## Density of states near the Fermi level and Fermi velocity for crystals of two elements: calculated values

Below, the density of states near the Fermi level and Fermi velocity are listed for 10 crystals of two elements. These values were obtained from calculations with rSCAN in GPAW 26.7.0. The crystal structures had been relaxed with PBEsol before these calculations were made. No calculation was needed for the mean atomic mass, since it follows from the formula.

```
crystal    structure  mean atomic mass (u)  DOS within 0.2 eV of the Fermi level (states/eV per atom)  mean Fermi velocity (×10⁵ m/s)
NiO      zinc blende                 37.35                                                      0.716                             2.1
VSi             Cmmm                 39.51                                                      0.664                             4.8
BP         rock salt                 20.89                                                      0.351                            11.6
TiSi            Cmmm                 37.98                                                      0.503                             4.7
NiMo          P4/mmm                 77.32                                                      0.998                             4.1
TaCo3     Cu3Au type                 89.44                                                      0.689                             3.1
NbN        rock salt                 53.46                                                      0.459                             8.8
Ba3Sr          Fm-3m                124.90                                                      1.368                             2.8
HfSi            Cmmm                103.29                                                      0.371                             5.5
ZrN        rock salt                 52.62                                                      0.317                            10.6
```

The Fermi velocity ranges from 2.1 ×10⁵ m/s for NiO to 11.6 ×10⁵ m/s for BP. The density of states near the Fermi level and the Fermi velocity broadly run in opposite directions: the crystals with a higher density of states near the Fermi level mostly have a lower Fermi velocity. This does not hold for VSi and TiSi. The density of states near the Fermi level of VSi is higher (0.664 states/eV per atom against 0.503 states/eV per atom), but its Fermi velocity is higher, at 4.8 ×10⁵ m/s against 4.7 ×10⁵ m/s.